This table holds the mean nearest-neighbour distance and formation energy of 15 crystals of space group Amm2. The numbers come from PET-OMAD-S+D3(BJ) calculations run in UPET 0.3.1. The mean atomic mass is taken from the formula. It is not a result of the calculations.

| crystal | mean nearest-neighbour distance (Å) | formation energy (eV/atom) | mean atomic mass (u) |
|---|---|---|---|
| CsPbIBr2 | 3.100 | -1.4023 | 125.4 |
| ZnCd3Se4 | 2.513 | -0.4972 | 89.8 |
| GaInAs2 | 2.481 | -0.1819 | 83.6 |
| AlGa3BiAs3 | 2.461 | -0.1458 | 83.7 |
| Ga4In4As3P5 | 2.413 | -0.2193 | 69.9 |
| Al2In2AsP3 | 2.411 | -0.2967 | 56.4 |
| GaInP2 | 2.390 | -0.2408 | 61.6 |
| AlGa3As3P | 2.385 | -0.3075 | 61.5 |
| Al4AsP3 | 2.358 | -0.4689 | 34.5 |
| Al2Ga2AsP3 | 2.351 | -0.4026 | 45.2 |
| Al2In4B2Sb3As5 | 2.347 | 0.0690 | 79.7 |
| YSc2Al3N6 | 2.041 | -1.5826 | 28.7 |
| Sc2Al3GaN6 | 2.010 | -1.4402 | 27.1 |
| AlB5N6 | 1.471 | -1.0856 | 13.8 |
| AlB7N8 | 1.461 | -1.1687 | 13.4 |

AlB7N8 has the smallest mean nearest-neighbour distance of all entries. CsPbIBr2 has the largest mean nearest-neighbour distance. As a rule, a larger mean nearest-neighbour distance comes with a higher mean atomic mass. There may be exceptions. Compare Al2In2AsP3 (mean nearest-neighbour distance 2.411 Å, mean atomic mass 56.4 u) with Al2In4B2Sb3As5 (mean nearest-neighbour distance 2.347 Å, mean atomic mass 79.7 u). Al2In2AsP3 has the larger mean nearest-neighbour distance, yet the lower mean atomic mass. For Al4AsP3 and Al2In4B2Sb3As5, the mean nearest-neighbour distance is close: 2.358 Å versus 2.347 Å. The mean atomic mass is not close: 34.5 u versus 79.7 u.